Below are the band gap, mean nearest-neighbour distance and density of 11 crystals of space group I-4. All values were calculated with PBEsol using VASP 6.6.1.

```
crystal     band gap (eV)  mean nearest-neighbour distance (Å)  density (g/cm³)
SrCaHfRuO6           0.00                                 2.09              6.8
CaCu2PbSe4           0.00                                 2.49              5.5
Pb9C                 0.00                                 2.72             10.3
MgSi2GeAs4           0.00                                 2.43              4.1
AlAu2BSe4            0.26                                 2.24              7.3
AlGaCu2Te4           0.66                                 2.57              5.7
Al2AgAuS4            1.24                                 2.32              4.9
TaVAl2O8             1.98                                 1.80              6.1
NaLiGa2S4            2.86                                 2.35              2.9
CdSO4                3.65                                 1.60              3.2
Al4AsP3O16           4.96                                 1.60              2.3
```

As a rough rule here, the larger the band gap, the smaller the mean nearest-neighbour distance. Compare AlGaCu2Te4 with SrCaHfRuO6. The band gap is larger for AlGaCu2Te4 (0.66 eV against 0.00 eV), but the mean nearest-neighbour distance of AlGaCu2Te4 is larger (2.57 Å against 2.09 Å). The same happens with NaLiGa2S4 and AlAu2BSe4. At 2.86 eV, NaLiGa2S4 has the larger band gap (0.26 eV for AlAu2BSe4), and still its mean nearest-neighbour distance of 2.35 Å is larger than the 2.24 Å found for AlAu2BSe4.